Worked example: distance to the site's neighbours, change in volume per atom and density of states near the Fermi level of point defects in crystals that contain aluminium

Here 10 point defects in crystals that contain aluminium are set out with their distance to the site's neighbours, change in volume per atom and density of states near the Fermi level. None of these figures is measured: each was computed with PBEsol in VASP.

| crystal | crystal structure | defect | mean distance to neighbours (Å) | change in volume (%) | DOS within 0.4 eV of the Fermi level (states/eV per atom) |
|---|---|---|---|---|---|
| Mn2AlB2 | Cmmm | 25% C | 1.6747 | -0.06 | 0.6 |
| Ta3AlC2 | P6_3/mmc | 8.33% N | 2.2017 | -0.19 | 0.2 |
| Ti3AlC | Pm-3m | La-doped, cell of 40 atoms | 2.3312 | 3.07 | 0.7 |
| ScAlInAs3 | P3m1 | 16.7% C | 2.3983 | -8.21 | 0.4 |
| AlGaAu | I-4m2 | 12.5% Ag, +4.5% biaxial strain in the (001) plane | 2.6522 | 0.24 | 0.3 |
| AlCoCu2 | P4mm | Pt-doped, cell of 32 atoms | 2.6679 | 1.29 | 0.6 |
| LaMg2Al3 | P6/mmm | Cu-doped, cell of 36 atoms | 2.6841 | -1.74 | 0.5 |
| Al3Rh | Cu3Au type | Au-doped, cell of 32 atoms | 2.7796 | 1.50 | 0.3 |
| Al3In | I4/mmm | Sn-doped, cell of 32 atoms | 3.0722 | 2.00 | 0.4 |
| BaSrAlGa3 | P3m1 | La-doped, cell of 24 atoms | 3.3813 | -1.26 | 0.6 |

In this table there is no clear relation between the change in volume per atom and the distance to the site's neighbours. The largest distance to the site's neighbours in the table belongs to La-doped BaSrAlGa3, at 3.3813 Å, and the smallest to Mn2AlB2 with 25% C, at 1.6747 Å.